Point defects in crystals that contain yttrium: change in volume per atom, distance to the site's neighbours and density of states near the Fermi level

Below are calculated values of change in volume per atom, distance to the site's neighbours and density of states near the Fermi level for 8 point defects in crystals that contain yttrium. The calculations used r2SCAN in VASP.

\begin{tabular}{lrrrrr}
\hline
crystal & crystal structure & defect & change in volume (\%) & mean distance to neighbours (Å) & DOS within 0.4 eV of the Fermi level (states/eV per atom) \\
\hline
YOs2 & P6\_3/mmc & 8.33\% Sc & -0.59 & 3.125 & 0.869 \\
YZrHCl & R3m & Bi-doped, cell of 28 atoms & -0.81 & 3.046 & 0.520 \\
LaY3Se4 & Pm-3m & 12.5\% Sr & 0.15 & 2.915 & 0.506 \\
YNb6Sn6 & P6/mmm & 16.7\% Al & -1.13 & 2.885 & 0.449 \\
SrYPb6 & Fm-3m & Ag-doped, cell of 32 atoms & -1.29 & 3.412 & 0.429 \\
YTaSi2 & Pmc2\_1 & 25\% Hf & 1.72 & 2.829 & 0.332 \\
YC2 & I4/mmm & Ge-doped, cell of 24 atoms & 3.37 & 1.807 & 0.258 \\
YB6 & Pm-3m & Ga-doped, cell of 28 atoms & 6.32 & 2.004 & 0.123 \\
\hline
\end{tabular}

Crystals with a larger change in volume per atom mostly have a smaller distance to the site's neighbours. The tendency has exceptions. YOs2 with 8.33% Sc has a larger change in volume per atom than YNb6Sn6 with 16.7% Al, at -0.59 % against -1.13 %. Yet its distance to the site's neighbours is larger, at 3.125 Å against 2.885 Å. The change in volume per atom is largest for Ga-doped YB6, with 6.32 %. It is smallest for Ag-doped SrYPb6, with -1.29 %.